Here I collect 12 sheets that contain sulfur and give their mean nearest-neighbour distance and layer spacing, each calculated with PET-OMat-S+D3(BJ) using UPET.

```
crystal	form	mean nearest-neighbour distance (Å)	layer spacing (Å)
HfTiS4	2 layers	2.447	5.665
WSeS	turned 180°, Se over W	2.454	6.301
ZrTiS6	2 layers	2.293	8.696
In2SeS	turned 180°, Se over a hollow	2.601	8.124
Hf2TeSeS2	2 layers	2.614	6.217
MoTeS	3 layers	2.514	6.508
InS	turned 180°, S over a hollow	2.537	7.998
As2Te2S	3 layers	2.748	9.537
Cu2SO4	3 layers	1.605	3.641
Bi2TeSeS	3 layers	2.941	9.681
Hf3SeS5	2 layers	2.545	5.839
In6TeSe4S	2 layers	2.682	13.343
```

Crystals with a larger layer spacing mostly have a larger mean nearest-neighbour distance as well. Compare ZrTiS6 with Hf2TeSeS2. Although ZrTiS6 has the larger layer spacing, 8.696 Å against 6.217 Å, its mean nearest-neighbour distance of 2.293 Å is smaller than that of Hf2TeSeS2, 2.614 Å. Of all the crystals here, Bi2TeSeS has the largest mean nearest-neighbour distance (2.941 Å), while Cu2SO4 has the smallest (1.605 Å).